CP2K calculations at the optB88-vdW level gave the work function and density of states near the Fermi level of 8 films with (11-20) faces shown in the table. The geometries were taken from earlier relaxations with PBEsol.

\begin{tabular}{lrrrr}
\hline
crystal & crystal structure & film & work function (eV) & DOS within 0.2 eV of the Fermi level (states/eV per atom) \\
\hline
CdAu(11-20) & R-3m & 10.5 Å & 4.490 & 0.4 \\
VMoN2(11-20) & P-6m2 & 5.6 Å & 4.338 & 0.6 \\
ZrWC2(11-20) & P-6m2 & 9.1 Å & 3.663 & 0.6 \\
ZrHfN2(11-20) & P-6m2 & 4.7 Å & 3.868 & 0.6 \\
Nb2CN(11-20) & P-6m2 & 8.9 Å & 4.352 & 0.6 \\
TiTaC(11-20) & P3m1 & 6.1 Å & 3.589 & 0.8 \\
SrHfBiSb(11-20) & R3m & 6.4 Å & 3.723 & 0.9 \\
YZrHCl(11-20) & R3m & 3.5 Å & 3.235 & 1.0 \\
\hline
\end{tabular}

A higher density of states near the Fermi level usually goes together with a smaller work function in this table. One exception is SrHfBiSb(11-20). Its density of states near the Fermi level is higher than that of ZrWC2(11-20) (0.9 states/eV per atom against 0.6 states/eV per atom), but its work function, 3.723 eV, is larger than that of ZrWC2(11-20), 3.663 eV. YZrHCl(11-20) has the highest density of states near the Fermi level (1.0 states/eV per atom) and CdAu(11-20) the lowest (0.4 states/eV per atom).